## Computed minimum direct gap and ionisation energy for films that contain aluminium

Below are 12 films that contain aluminium with their minimum direct gap and ionisation energy. We computed them with RPBE, using GPAW. The structures were relaxed beforehand with PBEsol.

```
crystal,crystal structure,film,minimum direct gap (eV),ionisation energy (eV)
Al3InO6(100),–,"12 Å, In at the surface",3.234,6.34
GaAlN2(11-20),P3m1,9.4 Å,2.448,5.68
AlAs(11-20),wurtzite,4.0 Å,2.183,5.46
AlGa2AsP2(11-20),P3m1,3.9 Å,2.171,5.41
AlN(11-20),P6_3/mmc,16.5 Å,2.078,4.39
Al5Ga3In2N10(11-20),–,"8 Å, In at the surface",1.486,5.05
AlGa3As2P2(010),Cm,9.8 Å,1.382,5.06
Al5As2P3(010),Imm2,9.8 Å,1.257,5.54
AlIn2P3(010),Imm2,6.1 Å,1.038,5.15
AlGa2Sb3(010),Imm2,19.5 Å,1.032,4.34
Al3BiAs2(100),I-4m2,8.3 Å,0.949,4.31
AlInCu2O4(010),C2/m,4.6 Å,0.462,4.37
```

The ionisation energy is highest for Al3InO6(100), with 6.34 eV, and lowest for Al3BiAs2(100), with 4.31 eV. The ionisation energy and the minimum direct gap mostly go together: a higher ionisation energy usually means a larger minimum direct gap.

Not all crystals follow this. Al5As2P3(010) has a higher ionisation energy than AlN(11-20), 5.54 eV against 4.39 eV. Its minimum direct gap, 1.257 eV, is still smaller than the 2.078 eV of AlN(11-20). With 4.39 eV and 4.37 eV, AlN(11-20) and AlInCu2O4(010) are nearly equal in ionisation energy. Their minimum direct gap is not: 2.078 eV versus 0.462 eV.